This page lists the minimum optical phonon frequency, lattice parameter a and maximum zone-centre phonon frequency without LO shift of 7 crystals of space group P3m1 that contain chlorine. I calculated all values with PBE+D3(BJ) in GPAW.

```json
[
  {"crystal": "CuBiPCl", "min. optical phonon at Γ (cm⁻¹)": 34, "a (Å)": 3.8163, "max. phonon at Γ, no LO shift (cm⁻¹)": 287},
  {"crystal": "Zn2NCl", "min. optical phonon at Γ (cm⁻¹)": 70, "a (Å)": 3.4391, "max. phonon at Γ, no LO shift (cm⁻¹)": 585},
  {"crystal": "CuSbPCl", "min. optical phonon at Γ (cm⁻¹)": 44, "a (Å)": 3.7247, "max. phonon at Γ, no LO shift (cm⁻¹)": 318},
  {"crystal": "MgZnAsCl", "min. optical phonon at Γ (cm⁻¹)": 43, "a (Å)": 4.1435, "max. phonon at Γ, no LO shift (cm⁻¹)": 306},
  {"crystal": "TiAsCl", "min. optical phonon at Γ (cm⁻¹)": 141, "a (Å)": 3.4569, "max. phonon at Γ, no LO shift (cm⁻¹)": 320},
  {"crystal": "ZrPCl", "min. optical phonon at Γ (cm⁻¹)": 134, "a (Å)": 3.6560, "max. phonon at Γ, no LO shift (cm⁻¹)": 358},
  {"crystal": "CuAsPCl", "min. optical phonon at Γ (cm⁻¹)": 47, "a (Å)": 3.5643, "max. phonon at Γ, no LO shift (cm⁻¹)": 361}
]
```

I see a general tendency for a larger lattice parameter a to go with a lower maximum zone-centre phonon frequency without LO shift. One exception is MgZnAsCl: its lattice parameter a is larger than that of CuBiPCl (4.1435 Å against 3.8163 Å), yet its maximum zone-centre phonon frequency without LO shift is higher (306 cm⁻¹ against 287 cm⁻¹). Zn2NCl and TiAsCl have nearly the same lattice parameter a (3.4391 Å and 3.4569 Å), but clearly different maximum zone-centre phonon frequencies without LO shift (585 cm⁻¹ and 320 cm⁻¹). Down the group, the lattice parameter a rises each time: CuAsPCl 3.5643 Å, CuSbPCl 3.7247 Å, CuBiPCl 3.8163 Å. These calculations say nothing about whether every crystal listed here can actually be made, and some are known only on paper.